We now look at 11 crystals of three elements. Their density and volume per atom, as given below, come from LDA calculations carried out in VASP. The mean atomic mass is simply worked out from the formula, so it is not a result of the calculations.

```json
[
  {"crystal": "Co2PtSi6", "structure": "P-3m1", "density (g/cm³)": 6.63, "volume per atom (Å³)": 13.4, "mean atomic mass (u)": 53.5},
  {"crystal": "Mg3Zr3Tl2", "structure": "Amm2", "density (g/cm³)": 7.46, "volume per atom (Å³)": 21.0, "mean atomic mass (u)": 94.4},
  {"crystal": "Al5InN6", "structure": "P-3m1", "density (g/cm³)": 5.24, "volume per atom (Å³)": 8.8, "mean atomic mass (u)": 27.8},
  {"crystal": "Fe4Si3Ge", "structure": "R3", "density (g/cm³)": 7.29, "volume per atom (Å³)": 10.8, "mean atomic mass (u)": 47.5},
  {"crystal": "AgAuPd2", "structure": "Heusler", "density (g/cm³)": 14.05, "volume per atom (Å³)": 15.3, "mean atomic mass (u)": 129.4},
  {"crystal": "Si4GeSn5", "structure": "Imm2", "density (g/cm³)": 4.87, "volume per atom (Å³)": 26.5, "mean atomic mass (u)": 77.9},
  {"crystal": "NaNbO3", "structure": "R-3", "density (g/cm³)": 4.37, "volume per atom (Å³)": 12.5, "mean atomic mass (u)": 32.8},
  {"crystal": "WMoO5", "structure": "I4mm", "density (g/cm³)": 4.92, "volume per atom (Å³)": 17.3, "mean atomic mass (u)": 51.4},
  {"crystal": "HfTi3Ge2", "structure": "I4mm", "density (g/cm³)": 8.03, "volume per atom (Å³)": 16.1, "mean atomic mass (u)": 77.9},
  {"crystal": "NaCuS", "structure": "P4/nmm", "density (g/cm³)": 4.20, "volume per atom (Å³)": 15.6, "mean atomic mass (u)": 39.5},
  {"crystal": "GdScO3", "structure": "P3m1", "density (g/cm³)": 6.89, "volume per atom (Å³)": 12.1, "mean atomic mass (u)": 50.0}
]
```

There is a general tendency for the mean atomic mass to be higher in crystals whose volume per atom is larger. Not every pair follows this. Although WMoO5 has a larger volume per atom than AgAuPd2 (17.3 Å³ against 15.3 Å³), its mean atomic mass is lower (51.4 u against 129.4 u).